For this comparison I took 20 crystals that contain sulfur and calculated their elastic constant C12 and mean nearest-neighbour distance with r2SCAN, using the unnamed code.

```
crystal     structure  C12 (GPa)  mean nearest-neighbour distance (Å)
ScAgS2           P3m1       47.4                               2.5110
CdS            P6_3mc       52.7                               2.5450
In4Se3S3          R32       67.8                               2.6360
Cu2PbS2        I4/mmm       41.1                               2.5415
Zn2CdHgS4        P3m1       50.5                               2.4043
HfSiS          P4/nmm       81.0                               2.5994
CdHgTeS         P-4m2       28.8                               2.6490
K3NaS2O8        P-3m1       26.4                               1.8039
Ga2S3            R-3c       86.9                               2.3898
CdHgS2          P-4m2       38.2                               2.5503
SrCu2S2        I4/mmm       27.2                               2.5395
AuPS4             I-4        5.3                               2.1130
LaSc2S4I       P4/mmm       56.4                               2.6106
CdHg2S3          P3m1       49.2                               2.5566
MgCd3Se2S2       P3m1       46.0                               2.5497
In2S3            R-3c       74.1                               2.5691
Sn3PbS4         Pm-3m       18.1                               2.9271
Be3CdSeS3         R3m       43.0                               2.1800
Zn6Se5S            R3       50.5                               2.4044
Zn5HgTe5S        P3m1       37.0                               2.5913
```

Knowing the elastic constant C12 of a crystal in this table does not help much in guessing its mean nearest-neighbour distance. The elastic constants C12 range from 5.3 GPa for AuPS4 up to 86.9 GPa for Ga2S3.